Table of maximum atomic spin moment and density of states near the Fermi level for point defects in crystals that contain oxygen

Calculated values of maximum atomic spin moment and density of states near the Fermi level for 6 point defects in crystals that contain oxygen follow. Method: LDA, program: CP2K. All geometries come from a prior relaxation with r2SCAN.

| crystal | crystal structure | defect | max. spin moment of an atom (μB) | DOS within 0.4 eV of the Fermi level (states/eV per atom) |
|---|---|---|---|---|
| CrO2 | P4_2/mnm | Sc-doped, cell of 24 atoms | 2.225 | 0.37 |
| VPbO3 | P4mm | 4.17% N | 1.052 | 0.39 |
| Cu4O3 | I4_1/amd | P-doped, cell of 28 atoms | 0.000 | 0.39 |
| VO2 | rutile | 25% Se | 1.309 | 0.58 |
| ScMnAsO | P4/nmm | Sc interstitial, cell of 33 atoms | 2.353 | 0.60 |
| CaNi3O4 | Pm-3n | Ni vacancy, cell of 31 atoms | 0.000 | 0.62 |

Density of states near the Fermi level and maximum atomic spin moment look unrelated across these entries. The density of states near the Fermi level ranges from 0.37 states/eV per atom for Sc-doped CrO2 to 0.62 states/eV per atom for the Ni vacancy in CaNi3O4.